### Table of distance to the site's neighbours, change in volume per atom and density of states near the Fermi level: point defects in crystals that contain palladium

For this table we calculated the distance to the site's neighbours, change in volume per atom and density of states near the Fermi level of 9 point defects in crystals that contain palladium, using PBEsol as implemented in GPAW 26.7.0.

```
crystal	crystal structure	defect	mean distance to neighbours (Å)	change in volume (%)	DOS within 0.4 eV of the Fermi level (states/eV per atom)
Pd	fcc	In-doped, cell of 27 atoms	2.76	1.01	1.53
TiPdSi2	P4/mmm	25% Ga	2.72	0.80	0.50
Pd2Pt2Si3Ge	Pm	16.7% Ga	2.66	0.46	0.24
PdPt3Si3Ge	Pm	8.33% Al	2.65	0.19	0.25
LiPd2Sn	Heusler	Co-doped, cell of 32 atoms	2.65	-1.02	0.44
PdIrSi2	Pmn2_1	25% Zn	2.64	0.30	0.28
PdPt3Si2Ge2	Pm	12.5% As	2.60	0.96	0.29
PdPtSi	I-4m2	Au-doped, cell of 24 atoms	2.52	1.09	0.42
NbPdSi	Pnma	25% Ni	2.35	-2.59	0.58
```

Knowing the change in volume per atom of a crystal here tells you little about its distance to the site's neighbours.